For a first look at crystals that contain germanium, the table shows the band gap and effective hole mass of 8 of them, as calculated with r2SCAN+rVV10 in VASP. The crystal structures themselves come from an earlier relaxation with rVV10, a separate method. The mean atomic mass in the table is not a result of the calculations. It follows directly from the chemical formula.

| crystal | structure | band gap (eV) | hole mass (mₑ) | mean atomic mass (u) |
|---|---|---|---|---|
| GeBiSb3Te7 | P3m1 | 0.4 | 0.058 | 128.3 |
| GeBi3SbSe7 | P3m1 | 0.4 | 0.173 | 114.5 |
| ScGe2SbTe5 | P3m1 | 0.4 | 0.119 | 105.6 |
| GeSb2Te2Se2 | R3m | 0.4 | 0.239 | 104.2 |
| GeBiSbTe4 | R-3m | 0.5 | 0.082 | 130.5 |
| InGeSb3S7 | P3m1 | 0.7 | 0.693 | 64.8 |
| Ge4TeSe2S | Pm | 0.8 | 0.434 | 76.0 |
| Ge6Sn2TeSe6S | Cm | 0.9 | 0.413 | 81.7 |

As a general tendency, the mean atomic mass is lower where the effective hole mass is larger. GeBi3SbSe7 and ScGe2SbTe5 go against this. With 0.173 mₑ, GeBi3SbSe7 has the larger effective hole mass (for ScGe2SbTe5 it is 0.119 mₑ), but the mean atomic mass of GeBi3SbSe7, 114.5 u, is higher than that of ScGe2SbTe5, 105.6 u.